Calculations with EAM in LAMMPS 22 Jul 2025 provide the densities of 8 crystals of two elements, which are set out in the table below. It should be kept in mind that the mean atomic mass is determined by the formula and is not an outcome of the calculations.

```
crystal           mean atomic mass (u)  density (g/cm³)
NiPd (Fd-3m)                     82.56            10.38
MgZr (R-3m)                      57.76             4.41
Fe3Co (Cmmm)                     56.62             8.14
TiW (CsCl type)                 115.85            11.61
NiPt (Imm2)                     126.89            16.66
NiPt (CsCl type)                126.89            17.11
CoAg3 (Pmm2)                     95.64            10.10
TiAl5 (P-3m1)                    30.46             2.94
```

Of all the crystals listed, NiPt (CsCl type) shows the highest density (17.11 g/cm³), while the lowest density belongs to TiAl5 (2.94 g/cm³). On the whole, crystals with a higher mean atomic mass also tend to have a higher density, although the tendency is not without exceptions. An exception can be seen in MgZr compared with Fe3Co, since MgZr has a higher mean atomic mass (57.76 u as opposed to 56.62 u) but a lower density (4.41 g/cm³ as opposed to 8.14 g/cm³). The lower density of MgZr compared with Fe3Co, despite its heavier atoms, follows from the volume per atom, which is 21.770 Å³ for MgZr and only 11.547 Å³ for Fe3Co. The mean density is 14.72 g/cm³ among the 3 crystals that contain nickel and 7.44 g/cm³ among those that do not.